The table lists the minimum direct gap and effective hole mass of 17 crystals of two elements, as calculated with r2SCAN in the unnamed code.

<table>
<tr><th>crystal</th><th>minimum direct gap (eV)</th><th>hole mass (mₑ)</th></tr>
<tr><td>Si3Ge11 (R3m)</td><td>0.694</td><td>0.1</td></tr>
<tr><td>Cd3P2 (Ia-3)</td><td>0.477</td><td>0.1</td></tr>
<tr><td>CdSe (zinc blende)</td><td>1.040</td><td>0.2</td></tr>
<tr><td>Zn3P2 (Ia-3)</td><td>0.622</td><td>0.2</td></tr>
<tr><td>Ge2C3 (R-3m)</td><td>0.398</td><td>0.3</td></tr>
<tr><td>ZnTe (R3m)</td><td>1.812</td><td>0.3</td></tr>
<tr><td>Ge3As4 (P31c)</td><td>0.305</td><td>0.5</td></tr>
<tr><td>TlCl (rock salt)</td><td>2.718</td><td>0.5</td></tr>
<tr><td>GeSe2 (I-42d)</td><td>2.237</td><td>0.5</td></tr>
<tr><td>Li2Se (antifluorite)</td><td>4.101</td><td>0.6</td></tr>
<tr><td>Cu3P (ReO3 type)</td><td>0.589</td><td>0.7</td></tr>
<tr><td>MgO (rock salt)</td><td>5.684</td><td>0.9</td></tr>
<tr><td>Cu2S (P4_32_12)</td><td>1.115</td><td>1.0</td></tr>
<tr><td>ZrO2 (Pca2_1)</td><td>4.520</td><td>1.9</td></tr>
<tr><td>CaF2 (fluorite)</td><td>8.293</td><td>2.0</td></tr>
<tr><td>Nb2O5 (Cmmm)</td><td>2.684</td><td>2.0</td></tr>
<tr><td>CaO2 (I4/mmm)</td><td>3.699</td><td>2.0</td></tr>
</table>

Where the effective hole mass is larger, the minimum direct gap is usually larger too. An exception is seen for Ge3As4 and Si3Ge11: Ge3As4 has the larger effective hole mass of the two (0.5 mₑ against 0.1 mₑ), yet its minimum direct gap is smaller (0.305 eV against 0.694 eV). Another exception is found for Cu3P and ZnTe. Although Cu3P has the larger effective hole mass (0.7 mₑ against 0.3 mₑ), its minimum direct gap of 0.589 eV is smaller than that of ZnTe (1.812 eV).